The table below lists the elastic constant C33, elastic constant C11, Young's modulus and transverse speed of sound of 16 crystals that contain selenium. All values were calculated with PET-MAD-S 1.6 in UPET.

| crystal | C33 (GPa) | C11 (GPa) | Young's modulus (GPa) | transverse speed of sound (km/s) |
|---|---|---|---|---|
| K6NbVSe8 (R3) | 29 | 22.5 | 14 | 1.25 |
| Cd2HgTe2Se (P3m1) | 67 | 60.7 | 32 | 1.37 |
| Cd2Hg6Te6SeS (R3m) | 68 | 61.9 | 32 | 1.28 |
| Ge4Te3SeS4 (R3m) | 38 | 62.6 | 33 | 1.56 |
| Zn3Hg3Te4Se2 (P3m1) | 87 | 67.7 | 47 | 1.61 |
| Mg4TeSe2S (P3m1) | 73 | 70.1 | 45 | 2.30 |
| Cd4TeSeS2 (P3m1) | 79 | 72.8 | 43 | 1.73 |
| Ba3SeS2 (P-3m1) | 70 | 76.7 | 66 | 2.43 |
| GeSn2Te2Se (P-3m1) | 63 | 77.6 | 65 | 2.05 |
| ZnCd2Se3 (I-4m2) | 71 | 81.8 | 52 | 1.90 |
| GeSe (R3m) | 25 | 83.3 | 53 | 2.02 |
| Mg3SeS2 (I-4m2) | 68 | 87.2 | 53 | 2.80 |
| InCuSeS (R3m) | 97 | 103.7 | 53 | 1.93 |
| CaLa2Se4 (I-42d) | 101 | 111.1 | 75 | 2.28 |
| Nb3Se4 (P6_3/m) | 169 | 112.0 | 118 | 2.75 |
| Ta2SeS (P-6m2) | 232 | 184.5 | 147 | 2.13 |

As a rule, where the Young's modulus is higher, the elastic constant C11 is higher too. Compare Ba3SeS2 with GeSe: although Ba3SeS2 has the higher Young's modulus, 66 GPa as opposed to 53 GPa, its elastic constant C11 (76.7 GPa) is lower than that of GeSe (83.3 GPa).